**Computed distance to the site's neighbours, change in volume per atom and density of states near the Fermi level of point defects in crystals that contain magnesium**

The following table holds the distance to the site's neighbours, change in volume per atom and density of states near the Fermi level of 13 point defects in crystals that contain magnesium. Each value was obtained from a PBEsol calculation in Quantum ESPRESSO 7.5.

```
crystal     crystal structure                      defect  mean distance to neighbours (Å)  change in volume (%)  DOS within 0.4 eV of the Fermi level (states/eV per atom)
Sr4LiMg                  I422  In-doped, cell of 24 atoms                             3.53                 -0.70                                                       1.13
Mg2ScTa                  Pmm2                      25% Nb                             3.05                  0.12                                                       0.94
CaMg2                P6_3/mmc  Hf-doped, cell of 36 atoms                             3.53                 -2.49                                                       0.72
Li2MgMnPd4               R-3m                      25% In                             2.87                  7.33                                                       0.44
MgTl                CsCl type                      25% Sn                             3.13                  0.11                                                       0.42
MgScGe2                  Amm2                      25% Na                             2.95                  2.90                                                       0.42
MgRh6P4                 P-6m2   O-doped, cell of 33 atoms                             2.50                 -0.77                                                       0.40
Mg10InAs                 Amm2                      10% Cd                             3.10                 -1.04                                                       0.40
Mg                        hcp  Pb-doped, cell of 36 atoms                             3.21                  0.64                                                       0.38
MgCu2O3                  Pmmn                     8.33% N                             2.05                 -0.79                                                       0.34
MgZn2             cubic Laves  Sc-doped, cell of 24 atoms                             3.02                  0.25                                                       0.31
MgCd4Ag5               P4/mmm                      20% Pd                             2.99                 -1.86                                                       0.28
MgCuSb           half-Heusler                    12.5% Ag                             2.66                 -0.37                                                       0.17
```

The change in volume per atom ranges from -2.49 % for Hf-doped CaMg2 to 7.33 % for Li2MgMnPd4 with 25% In. The density of states near the Fermi level and the change in volume per atom show no clear relation in this table.